Films that contain aluminium: band gap and electron affinity

The following table collects the calculated band gap and electron affinity of 7 films that contain aluminium. The calculations were carried out in CP2K 2026.2 at the PBE level.

```
crystal         crystal structure                     film  band gap (eV)  electron affinity (eV)
Al2O3(0001)                  R-3c                    4.4 Å          3.437                   2.202
AlN(110)                        –  11 Å, Al at the surface          2.681                   2.961
AlBN2(010)                      –  10 Å, Al at the surface          2.117                   3.152
AlB2N3(100)                  Imm2                    8.2 Å          2.421                   3.224
Al3Sb2P(100)                I-4m2                    4.2 Å          1.190                   3.958
Al6SbAsP4(100)                  –   8 Å, Sb at the surface          1.207                   4.202
AlInO3(11-20)                 R3m                   11.5 Å          1.466                   4.927
```

Crystals with a larger band gap tend to have a smaller electron affinity. The tendency does not hold for AlInO3(11-20) and Al3Sb2P(100). With a band gap of 1.466 eV, AlInO3(11-20) exceeds Al3Sb2P(100) (1.190 eV), but the electron affinity of AlInO3(11-20), 4.927 eV, is larger than that of Al3Sb2P(100), 3.958 eV.